Calculations with BEEF-vdW in VASP give the Poisson's ratio and volume per atom for each of the 9 crystals that contain selenium in the table.

| crystal | structure | Poisson's ratio | volume per atom (Å³) |
|---|---|---|---|
| Pt4SeS3 | Pm-3m | 0.385 | 17.116 |
| Pt2SeS | P4/mmm | 0.383 | 17.780 |
| PtSe | rock salt | 0.379 | 18.982 |
| TiZnCu2Se2S2 | Fmm2 | 0.359 | 21.348 |
| Mg2AlAgSe4 | I-42m | 0.338 | 26.502 |
| InCuSeS | Pmm2 | 0.324 | 24.151 |
| InCuSeS | Pm | 0.322 | 24.142 |
| Pb2SeS3 | Fmm2 | 0.320 | 25.758 |
| Al4Cu2AsPSe4 | C222 | 0.291 | 22.531 |

The Poisson's ratio mostly runs against the volume per atom: crystals with a larger volume per atom generally show a lower Poisson's ratio. Not every pair follows the tendency. Mg2AlAgSe4 has the larger volume per atom (26.502 Å³, compared with 22.531 Å³ for Al4Cu2AsPSe4), yet its Poisson's ratio is higher (0.338, compared with 0.291). Averaged over the 3 crystals that contain platinum, the Poisson's ratio comes to 0.382, compared with 0.326 for the rest. These results do not tell us whether each crystal can actually be made. Some of them are known only from calculations.